## Density, maximum atomic spin moment and volume per atom in crystals that contain holmium

I ran PBEsol calculations in VASP for 12 crystals that contain holmium, and the table collects the resulting density, maximum atomic spin moment and volume per atom.

```
crystal                density (g/cm³)  max. spin moment of an atom (μB)  volume per atom (Å³)
HoPtBi (half-Heusler)             12.8                              3.61                24.570
HoIr2Sn2 (I4/mmm)                 12.5                              3.44                20.904
HoPtBi (P4_2/mmc)                 12.4                              3.50                25.479
HoBi (rock salt)                  10.1                              3.54                30.684
Ho2TeO2 (P-3m1)                    8.8                              3.71                18.546
HoFe2Sn2 (I4/mmm)                  8.7                              3.55                19.673
HoAs (rock salt)                   8.5                              3.68                23.461
HoSb (rock salt)                   8.3                              3.61                28.769
Ho2SO2 (P-3m1)                     8.3                              3.83                15.850
HoP (rock salt)                    7.6                              3.72                21.318
LiHoSe2 (R-3m)                     6.2                              3.69                22.032
Cs3HoBr6 (Fm-3m)                   3.9                              3.76                44.829
```

- The largest maximum atomic spin moment in the table belongs to Ho2SO2, at 3.83 μB, and the smallest to HoIr2Sn2, at 3.44 μB.
- As a rule of thumb, the density and the maximum atomic spin moment pull in opposite directions here: where the density is higher, the maximum atomic spin moment tends to be smaller.
- Ho2TeO2 and HoSb break the pattern. With 8.8 g/cm³, Ho2TeO2 has the higher density (against 8.3 g/cm³ for HoSb), while its maximum atomic spin moment of 3.71 μB is larger than the 3.61 μB of HoSb.
- In the series HoP 3.72 μB, HoAs 3.68 μB, HoSb 3.61 μB, HoBi 3.54 μB, one element is replaced by its heavier neighbour in the same group each time, and the maximum atomic spin moment goes down each time.
- On average, the maximum atomic spin moment is 3.55 μB for the 3 crystals that contain bismuth and 3.67 μB for the rest.